## Results for crystals of space group R3m that contain sulfur: formation energy, volume per atom and density

This table holds calculated values of the formation energy, volume per atom and density for 14 crystals of space group R3m that contain sulfur, obtained with SevenNet-l3i5+D3(BJ) in SevenNet. We take the mean atomic mass directly from the formula rather than from the calculations.

```
crystal,formation energy (eV/atom),volume per atom (Å³),density (g/cm³),mean atomic mass (u)
BaPbSO,-1.5998,24.462,6.7,98
ZnHgSeS,-0.4254,24.147,6.5,94
As2Te2S,-0.0524,23.575,6.2,87
ZnHgS2,-0.5094,22.623,6.1,83
K2SI3Br3,-0.9815,33.735,4.0,81
BaCdSO,-1.5684,21.323,5.8,74
In2CS,0.1194,20.684,5.5,68
Zn3CdHgS5,-0.6712,21.817,5.1,67
Ga2SeS,-0.6343,22.926,4.5,63
CeZrS2O2,-2.5222,19.165,4.7,55
Zn4CdS5,-0.8234,20.558,4.3,53
Ga2CS,-0.1406,15.745,4.8,46
Al2CS,-0.5141,15.223,2.7,25
CSO,-0.5256,21.029,1.6,20
```

In most cases, a crystal with a larger volume per atom also has a higher mean atomic mass. Ga2SeS and BaCdSO go against this tendency: Ga2SeS has the larger volume per atom (22.926 Å³ against 21.323 Å³), yet its mean atomic mass is lower (63 u against 74 u). The series Al2CS 15.223 Å³, Ga2CS 15.745 Å³, In2CS 20.684 Å³ differs only in one element, taken from successive rows of one group, and the volume per atom rises throughout. The volume per atom hardly separates BaCdSO (21.323 Å³) from CSO (21.029 Å³), yet their mean atomic mass does: 74 u against 20 u.